# Density of states near the Fermi level and substitution energy computed for point defects in crystals that contain phosphorus

For 12 point defects in crystals that contain phosphorus we compute the density of states near the Fermi level and substitution energy with r2SCAN, using VASP, and collect the results in the table below.

| crystal | crystal structure | defect | DOS within 0.4 eV of the Fermi level (states/eV per atom) | substitution energy (eV) |
|---|---|---|---|---|
| BaZn2P2 | I4/mmm | Se-doped, cell of 25 atoms | 0.138 | -0.3 |
| MoP2 | Cmc2_1 | Sb-doped, cell of 36 atoms | 0.169 | 1.6 |
| HfCu2P2 | P-3m1 | Ta-doped, cell of 30 atoms | 0.206 | 2.2 |
| WP2 | Cmc2_1 | Sn-doped, cell of 36 atoms | 0.206 | 2.2 |
| Ta2WMoP4 | Amm2 | As-doped, cell of 24 atoms | 0.323 | 0.9 |
| Pd3P | Pnma | As-doped, cell of 32 atoms | 0.356 | 0.6 |
| LiFeP | P4/nmm | Pt-doped, cell of 24 atoms | 0.361 | -0.6 |
| Sc2BiP | P6_3/mmc | As-doped, cell of 32 atoms | 0.368 | -1.2 |
| MoP | WC type | Sb-doped, cell of 36 atoms | 0.399 | 5.5 |
| LaRu2P2 | I4/mmm | Sb-doped, cell of 25 atoms | 0.464 | 1.6 |
| ZrNiP2 | P4/nmm | Sb-doped, cell of 32 atoms | 0.473 | 1.6 |
| Sc7P3 | P6_3mc | W-doped, cell of 40 atoms | 0.790 | 1.0 |

The substitution energy spans a range from -1.2 eV for As-doped Sc2BiP to 5.5 eV for Sb-doped MoP. The data reveal no systematic link between the density of states near the Fermi level and the substitution energy.

Each defect is neutral, and its energy counts atoms as exchanged with the pure elements.